# Table of computed mean nearest-neighbour distance, work function, density of states near the Fermi level and surface energy for films that contain platinum

For 11 films that contain platinum, the mean nearest-neighbour distance, work function, density of states near the Fermi level and surface energy given here were obtained from calculations with PBE, performed in CP2K.

| crystal | crystal structure | film | mean nearest-neighbour distance (Å) | work function (eV) | DOS within 0.2 eV of the Fermi level (states/eV per atom) | surface energy (J/m²) |
|---|---|---|---|---|---|---|
| PtIr3(010) | Pmmn | 7.7 Å | 2.6759 | 5.65 | 1.415 | 2.728 |
| PtMo(100) | Pmma | 4.5 Å | 2.6327 | 4.94 | 1.287 | 2.226 |
| PtIrSi2(010) | P2_1/m | 7.1 Å | 2.3632 | 4.92 | 0.451 | 1.960 |
| NbPt2(110) | Immm | 9.1 Å | 2.6995 | 4.91 | 0.823 | 1.914 |
| NiPtW(010) | Imm2 | 7.5 Å | 2.5984 | 4.86 | 1.091 | 3.020 |
| NiPtSi2(100) | Pmn2_1 | 10.5 Å | 2.3335 | 4.84 | 0.372 | 1.644 |
| PtSi(001) | Pnma | 6.0 Å | 2.4261 | 4.74 | 0.517 | 1.499 |
| NiPtSiGe(110) | P4mm | 9.4 Å | 2.4284 | 4.64 | 0.259 | 0.679 |
| PtGe(001) | Pnma | 12.2 Å | 2.5165 | 4.59 | 0.376 | 1.119 |
| PtSn4(001) | Ccce | 9.8 Å | 2.7403 | 4.34 | 0.554 | 0.590 |
| ZrPtSi2(100) | Pmn2_1 | 8.1 Å | 2.5505 | 4.28 | 0.387 | 1.178 |

The largest work function in the table belongs to PtIr3(010), with 5.65 eV. The smallest work function is that of ZrPtSi2(100), with 4.28 eV. The surface energy and the work function vary largely in the same direction: a higher surface energy usually coincides with a larger work function. NiPtW(010) and PtMo(100) do not follow the tendency. The surface energy is 3.020 J/m² for NiPtW(010) and 2.226 J/m² for PtMo(100), so higher for NiPtW(010), while the work function of NiPtW(010) (4.86 eV) is smaller than that of PtMo(100) (4.94 eV).